Point defects in crystals that contain silicon: maximum atomic spin moment and maximum gap near the Fermi level

This entry records maximum atomic spin moment and maximum gap near the Fermi level for 7 point defects in crystals that contain silicon. None of the values are measured: each comes from an SCAN calculation in VASP. Before these calculations, all structures were relaxed with PBEsol.

\begin{tabular}{lrrrr}
\hline
crystal & crystal structure & defect & max. spin moment of an atom (μB) & max. gap near the Fermi level (eV) \\
\hline
Si2GeN4 & Pm & N vacancy (site 1 of 8), cell of 27 atoms & 0.16 & 1.09 \\
SiGeSn2O8 & I-4 & Sn vacancy (8-fold site), cell of 23 atoms & 0.53 & 1.40 \\
Ge2SiN4 & Pm & 12.5\% O & 0.34 & 1.74 \\
Si3Ge3N8 & R3 & N vacancy (next to 3 Si), cell of 27 atoms & 0.11 & 1.78 \\
Si3N4 & P31c & Bi-doped, cell of 28 atoms & 0.19 & 1.99 \\
SiO2 & P4\_12\_12 & Bi-doped, cell of 24 atoms & 0.27 & 4.08 \\
Y2Si2O7 & C2/m & Y interstitial, cell of 34 atoms & 0.18 & 4.30 \\
\hline
\end{tabular}

The largest maximum gap near the Fermi level in the table belongs to the Y interstitial in Y2Si2O7 (4.30 eV), and the smallest to the N vacancy in Si2GeN4 (1.09 eV). Sorting by maximum atomic spin moment does not bring the maximum gap near the Fermi level into any recognisable order here. Splitting the table, the 4 crystals that contain germanium average 1.50 eV in maximum gap near the Fermi level, and the rest average 3.46 eV.